# Bulk modulus, mean nearest-neighbour distance and elastic constant C33 of crystals of space group P-6m2

The table lists bulk modulus, mean nearest-neighbour distance and elastic constant C33 for 18 crystals of space group P-6m2, calculated with PBEsol in VASP.

```
crystal     bulk modulus (GPa)  mean nearest-neighbour distance (Å)  C33 (GPa)
Sn2SbCl                   40.4                                 3.07      47.29
CsSr2AsCl2                26.1                                 3.17      51.61
KSnPBr2                   27.1                                 2.78      57.03
BaLiBi                    28.7                                 3.10      58.02
BaLiSb                    32.0                                 3.04      64.24
Sr2Au2AsP                 68.2                                 2.78      84.75
KSrCO3F                   48.9                                 1.83     107.74
Cu2SnBi                   87.1                                 2.61     144.11
Mg5HgO6                  117.6                                 2.06     159.37
InPd2Sb                  120.6                                 2.72     186.20
MgZnO2                   144.1                                 2.01     224.40
Al3Rh                    111.4                                 2.61     237.90
NiCu3                    180.8                                 2.49     320.21
ZrHf3N4                  280.9                                 2.25     574.88
NbMoN2                   354.5                                 2.18     641.93
RhRu3                    334.4                                 2.62     658.69
Ta4NbC5                  306.2                                 2.26     764.20
Ta2NbN3                  356.0                                 2.21     843.97
```

Ta2NbN3 has the highest bulk modulus in the table, 356.0 GPa, and CsSr2AsCl2 the lowest, 26.1 GPa. Crystals with a higher bulk modulus mostly have a higher elastic constant C33 as well. An exception: Sn2SbCl has a higher bulk modulus than KSnPBr2 (40.4 GPa against 27.1 GPa), while its elastic constant C33 is lower (47.29 GPa against 57.03 GPa). A further exception: InPd2Sb has a higher bulk modulus than Al3Rh, 120.6 GPa against 111.4 GPa, but its elastic constant C33 is lower, 186.20 GPa against 237.90 GPa. Averaged over the 3 crystals that contain niobium, the bulk modulus is 338.9 GPa. The remaining crystals average 109.9 GPa.